**Elastic constant C13 and elastic constant C11 for a set of crystals of space group R3m**

Listed: elastic constant C13 and elastic constant C11 of 15 crystals of space group R3m, computed with PBE in the unnamed plane-wave code. The mean atomic mass is not a calculated result. It follows from the formula.

| crystal | mean atomic mass (u) | C13 (GPa) | C11 (GPa) |
|---|---|---|---|
| InBSb2 | 92.29 | 36.63 | 66.9 |
| SnSeS | 76.58 | 15.25 | 67.2 |
| Zn4Cd3HgSe8 | 89.44 | 32.08 | 76.4 |
| Ge4TeSe3 | 81.88 | 22.32 | 86.1 |
| CaZnPI | 65.83 | 0.12 | 88.3 |
| Zn3Be2Te3Se2 | 75.49 | 28.41 | 89.8 |
| Ge4SeS7 | 49.49 | 22.79 | 94.5 |
| GaInAsP | 72.61 | 29.52 | 111.0 |
| ZnBe3Te3S | 63.41 | 28.86 | 113.4 |
| InBSbAs | 80.58 | 17.92 | 127.4 |
| ZnBe3Se3S | 45.17 | 36.01 | 141.9 |
| Al5AsP4 | 33.37 | 40.19 | 148.5 |
| MgSnN2 | 42.76 | 53.35 | 212.8 |
| GeSnC2 | 53.84 | 51.38 | 292.2 |
| Ge2SnN4 | 45.71 | 78.33 | 370.3 |

Ge2SnN4 has the highest elastic constant C11 in the table, at 370.3 GPa. InBSb2 has the lowest, at 66.9 GPa. A tendency is seen: as the mean atomic mass rises, the elastic constant C11 mostly falls. Against this trend, the elastic constant C11 of InBSbAs (127.4 GPa) is higher than that of CaZnPI (88.3 GPa), even though the mean atomic mass of InBSbAs (80.58 u) is higher than that of CaZnPI (65.83 u). ZnBe3Se3S and Ge2SnN4 have nearly the same mean atomic mass (45.17 u and 45.71 u), but their elastic constant C11 differs clearly: 141.9 GPa against 370.3 GPa. The mean elastic constant C11 is 235.6 GPa for the 4 crystals that contain tin and 104.0 GPa for all others.